For 10 crystals that contain oxygen I calculated static permittivity and volume per atom with r2SCAN+D3(BJ)-ATM. The runs were done in the unnamed plane-wave code, and the results are in the table.

| crystal | structure | static relative permittivity | volume per atom (Å³) |
|---|---|---|---|
| SiO2 | P1 | 3.3 | 16.885 |
| MgZn3SiSnO8 | R3m | 12.9 | 10.499 |
| Zn4SiSnO8 | F-43m | 14.0 | 10.558 |
| Y2O3 | R-3c | 14.7 | 14.468 |
| CaTiO3 | R-3 | 17.7 | 12.004 |
| HfZnO3 | R-3 | 19.2 | 11.460 |
| Ti2SiGeO8 | I-4m2 | 31.4 | 10.024 |
| Ba2LaTaO6 | R-3 | 42.6 | 16.091 |
| LiTa2AgO6 | R3 | 52.7 | 11.449 |
| Sr2ZrTiO6 | I4/m | 67.1 | 12.816 |

I see no consistent connection between static permittivity and volume per atom in these data. The volume per atom of SiO2 is the largest in the set (16.885 Å³), and that of Ti2SiGeO8 is the smallest (10.024 Å³). The 3 crystals that contain zinc have a mean volume per atom of 10.839 Å³, the rest a mean of 13.391 Å³.